## Crystals that contain niobium and their density, minimum optical phonon frequency and maximum zone-centre phonon frequency without LO shift

This table presents the density, minimum optical phonon frequency and maximum zone-centre phonon frequency without LO shift of 9 crystals that contain niobium. The values were computed with MACE-MPA-0 using MACE 0.3.16.

```
crystal,structure,density (g/cm³),min. optical phonon at Γ (cm⁻¹),"max. phonon at Γ, no LO shift (cm⁻¹)"
Ba2NbBiO6,Fm-3m,6.726,-132.77,743
NbAsO4,Cmmm,5.144,-223.60,585
NbAu,P4/mmm,13.216,94.35,129
CsScNb2O7,P4/mmm,4.583,-301.86,868
BaCaNb2O6,Pmm2,5.539,-85.19,588
NbGaO4,Pmc2_1,4.888,-47.50,741
SrNbAl2O6,P-3m1,4.530,95.86,921
TaNbV2O8,Pmmm,6.022,-138.49,729
Ta2NbC3,Ima2,10.945,74.46,666
```

The density ranges from 4.530 g/cm³ for SrNbAl2O6 to 13.216 g/cm³ for NbAu. A higher maximum zone-centre phonon frequency without LO shift is usually accompanied by a lower density in this table. Not every crystal fits. Ba2NbBiO6 has a higher maximum zone-centre phonon frequency without LO shift than NbAsO4 (743 cm⁻¹ against 585 cm⁻¹), but a higher density (6.726 g/cm³ against 5.144 g/cm³).

The negative entries among the phonon frequencies represent imaginary modes, and a structure that has them is not stable in the form for which they were computed.